Here we compare 6 crystals of space group R3m that contain sulfur. We calculate their band gaps with revPBE+D3(BJ), using Quantum ESPRESSO 7.5. All structures here are relaxed beforehand with PBEsol. We obtain the mean atomic mass from the formula alone, not from the calculations.

| crystal | mean atomic mass (u) | band gap (eV) |
|---|---|---|
| ZnPbSeS | 95.90 | 0.0 |
| HgPbSeS | 129.71 | 0.0 |
| CdPbSeS | 107.66 | 0.6 |
| MgPbSeS | 85.63 | 0.8 |
| Ga2CS | 45.88 | 1.0 |
| Zn3Cd2SeS4 | 62.82 | 1.0 |

The band gap and the mean atomic mass mostly move in opposite directions in this table. Compare CdPbSeS and ZnPbSeS. The band gap of CdPbSeS is larger, 0.6 eV against 0.0 eV, but its mean atomic mass is higher: 107.66 u against 95.90 u.